## Calculated lattice parameter a and minimum direct gap of crystals of space group P-3m1 that contain oxygen

We calculate the lattice parameter a and minimum direct gap of 8 crystals of space group P-3m1 that contain oxygen with PBE+D3(BJ), using Quantum ESPRESSO 7.5, and collect the results in the table below.

| crystal | a (Å) | minimum direct gap (eV) |
|---|---|---|
| In2Cd2O5 | 3.342 | 0.6 |
| MgZn2O3 | 3.019 | 2.0 |
| ZnH2O2 | 3.222 | 2.8 |
| GeO2 | 2.894 | 3.2 |
| La2O3 | 3.926 | 4.0 |
| CaH2O2 | 3.588 | 4.3 |
| Mg4H2O5 | 3.029 | 4.5 |
| Li2MgO2 | 3.067 | 5.3 |

Of all entries, La2O3 shows the largest lattice parameter a (3.926 Å) and GeO2 the smallest (2.894 Å). The lattice parameter a goes up and down with no clear dependence on the minimum direct gap. The mean lattice parameter a is 3.038 Å for the 3 crystals that contain magnesium and 3.394 Å for the rest.